The table lists the effective electron mass and density of 7 crystals of space group P4mm that contain oxygen. We calculate all values with LDA in SIESTA.

| crystal | electron mass (mₑ) | density (g/cm³) |
|---|---|---|
| BaTiO3 | 0.55 | 6.27 |
| CaTaNO2 | 0.50 | 7.03 |
| MgSnO2 | 0.48 | 4.42 |
| Cs3TaNb2O9 | 0.45 | 5.97 |
| SrTaNO2 | 0.42 | 8.12 |
| BaTaNO2 | 0.42 | 8.95 |
| HfPbO3 | 0.29 | 10.49 |

- The effective electron mass ranges from 0.29 mₑ for HfPbO3 up to 0.55 mₑ for BaTiO3.
- As a rule, the table shows a smaller effective electron mass for crystals whose density is higher.
- BaTiO3 does not follow this trend. Its density is higher than that of MgSnO2 (6.27 g/cm³ against 4.42 g/cm³), but its effective electron mass is larger (0.55 mₑ against 0.48 mₑ).
- We find a further exception in CaTaNO2 and Cs3TaNb2O9. Although CaTaNO2 has the higher density (7.03 g/cm³ for CaTaNO2, 5.97 g/cm³ for Cs3TaNb2O9), its effective electron mass of 0.50 mₑ is larger than the 0.45 mₑ of Cs3TaNb2O9.